Volume per atom and formation energy across crystals of space group Cm that contain carbon

For 10 crystals of space group Cm that contain carbon, volume per atom and formation energy were calculated with PET-OMAD-S using UPET 0.3.1. The results are tabulated below. Unlike the other columns, the mean atomic mass comes from the formula alone.

| crystal | mean atomic mass (u) | volume per atom (Å³) | formation energy (eV/atom) |
|---|---|---|---|
| Si2Ge2PbC | 70.1 | 19.34 | 0.3118 |
| Sn9C | 108.0 | 29.94 | 0.2794 |
| Si5SnC2 | 35.4 | 16.16 | 0.2771 |
| Ge9C | 66.6 | 20.15 | 0.1986 |
| Si9C | 26.5 | 17.64 | 0.0922 |
| Nb4C4N | 48.2 | 11.65 | -0.3135 |
| HfTa2Nb2C5 | 78.6 | 11.20 | -0.7546 |
| Zr3Nb3CN5 | 52.9 | 11.18 | -1.4767 |
| Zr5HfC3N3 | 59.4 | 12.18 | -1.5234 |
| Zr3HfC2N2 | 63.0 | 12.14 | -1.5256 |

Crystals with a higher formation energy mostly have a larger volume per atom. Nb4C4N departs from this. Its formation energy is higher than that of Zr5HfC3N3 (-0.3135 eV/atom against -1.5234 eV/atom), yet its volume per atom is smaller (11.65 Å³ against 12.18 Å³). With almost equal formation energy, 0.2794 eV/atom for Sn9C and 0.2771 eV/atom for Si5SnC2, the two differ clearly in volume per atom: 29.94 Å³ against 16.16 Å³.